Listed below are the maximum gap near the Fermi level, change in volume per atom and distance to the site's neighbours of 11 point defects in crystals that contain oxygen. All values are calculated, with r2SCAN as the method and VASP 6.6.1 as the program.

```
crystal,crystal structure,defect,max. gap near the Fermi level (eV),change in volume (%),mean distance to neighbours (Å)
NaNO2,Imm2,12.5% C,1.594,0.484,1.24
HfSiO4,I4_1/amd,"C-doped, cell of 36 atoms",1.896,1.317,1.77
WO3,P4/nmm,12.5% Ti,1.376,0.047,1.91
LaTaO4,P2_1/c,"Mo-doped, cell of 24 atoms",2.120,-0.382,1.98
Ta2O5,C2/c,10% N,1.725,1.646,1.99
ZrHf3O8,Amm2,"Ta-doped, cell of 24 atoms",3.889,-0.276,2.01
TiSiN2O,P2_1,25% Sc,2.869,2.604,2.05
TaNbO5,Immm,"Zr-doped, cell of 28 atoms",2.462,1.618,2.09
Bi2SeO2,I4/mmm,"Gd-doped, cell of 25 atoms",1.222,-0.309,2.33
LaAlO3,Imma,25% Ca,4.412,-1.431,2.68
Mg7ZnO8,P2/m,12.5% Cl,0.974,19.201,2.68
```

The values of maximum gap near the Fermi level and distance to the site's neighbours do not appear to be related in any systematic way here.